### Table of maximum zone-centre phonon frequency without LO shift, mean nearest-neighbour distance and minimum optical phonon frequency for crystals of space group I4mm that contain oxygen

For 14 crystals of space group I4mm that contain oxygen the calculated maximum zone-centre phonon frequency without LO shift, mean nearest-neighbour distance and minimum optical phonon frequency are given below. The calculations used CHGNet 0.3.0 and were run in the chgnet package.

```
crystal	max. phonon at Γ, no LO shift (cm⁻¹)	mean nearest-neighbour distance (Å)	min. optical phonon at Γ (cm⁻¹)
TiWO5	1005	1.87	-78.5
HfMoO5	913	1.88	-144.0
HfWO5	1001	1.89	-149.1
WPbO5	933	1.89	-108.0
NbWO5	1087	1.91	-176.9
LaScZnO4	732	1.99	-227.4
LaScCuO4	752	1.99	-211.1
SrCrInO4	621	2.05	-197.2
LaScCdO4	725	2.05	-197.7
Ca3HfMoO7	725	2.12	-80.8
Sr3HfVO7	634	2.13	67.4
Sr3FeTeO7	535	2.14	49.2
HfMoPb3O7	561	2.17	-158.1
Sr3HfSnO7	675	2.19	-100.2
```

In most pairs of crystals, the one with the larger mean nearest-neighbour distance has the lower maximum zone-centre phonon frequency without LO shift. Compare NbWO5 and HfMoO5: mean nearest-neighbour distance 1.91 Å and 1.88 Å, maximum zone-centre phonon frequency without LO shift 1087 cm⁻¹ and 913 cm⁻¹. Here the crystal with the larger mean nearest-neighbour distance has the higher maximum zone-centre phonon frequency without LO shift, against the trend. Comparing Sr3HfSnO7 with SrCrInO4 gives one more exception. The maximum zone-centre phonon frequency without LO shift of Sr3HfSnO7 is higher than that of SrCrInO4 (675 cm⁻¹ and 621 cm⁻¹), even though Sr3HfSnO7 has the larger mean nearest-neighbour distance (2.19 Å and 2.05 Å).

Any negative value among the phonon frequencies below marks an imaginary frequency. Such a frequency tells us that the structure would not stay in this form.